**Crystals of two elements: Fermi velocity and density of states near the Fermi level**

Here is a table of 21 crystals of two elements with their Fermi velocity and density of states near the Fermi level, all calculated with WC in GPAW. For the structures themselves, a relaxation with PBEsol was done first, and these calculations start from it.

| crystal | mean Fermi velocity (×10⁵ m/s) | DOS within 0.2 eV of the Fermi level (states/eV per atom) |
|---|---|---|
| Zn2Au (I4/mmm) | 11.957 | 0.25 |
| Ag3Au (Cu3Au type) | 10.763 | 0.26 |
| AlSb (NiAs type) | 8.211 | 0.37 |
| WN (NiAs type) | 8.207 | 0.39 |
| Si3C (R3m) | 8.084 | 0.22 |
| NiGe (zinc blende) | 7.869 | 0.52 |
| CoSi2 (fluorite) | 7.604 | 0.34 |
| TiN (rock salt) | 7.241 | 0.41 |
| Al2Ni (P-3m1) | 6.303 | 0.38 |
| Al3Co (Cu3Au type) | 5.552 | 0.37 |
| TaN (NiAs type) | 5.388 | 0.23 |
| TiC2 (P6/mmm) | 4.814 | 0.34 |
| WP (I4_1md) | 4.801 | 0.53 |
| SrPb (Cmcm) | 4.506 | 0.44 |
| GaPt3 (Cu3Au type) | 3.513 | 0.64 |
| PdPt3 (Cu3Au type) | 3.230 | 1.73 |
| MnNi (CsCl type) | 3.202 | 0.81 |
| Co3Ni (P-6m2) | 3.034 | 0.96 |
| Ba2N (R-3m) | 2.806 | 0.67 |
| MnS (NiAs type) | 2.599 | 0.37 |
| Ni3Pt (Cu3Au type) | 2.576 | 1.61 |

In most cases, a crystal whose density of states near the Fermi level is higher has a Fermi velocity that is lower. An example that does not fit is WN against TaN: 0.39 states/eV per atom against 0.23 states/eV per atom in density of states near the Fermi level, but 8.207 ×10⁵ m/s against 5.388 ×10⁵ m/s in Fermi velocity, so the Fermi velocity of WN is higher. The highest density of states near the Fermi level in the table belongs to PdPt3 (1.73 states/eV per atom), and the lowest to Si3C (0.22 states/eV per atom).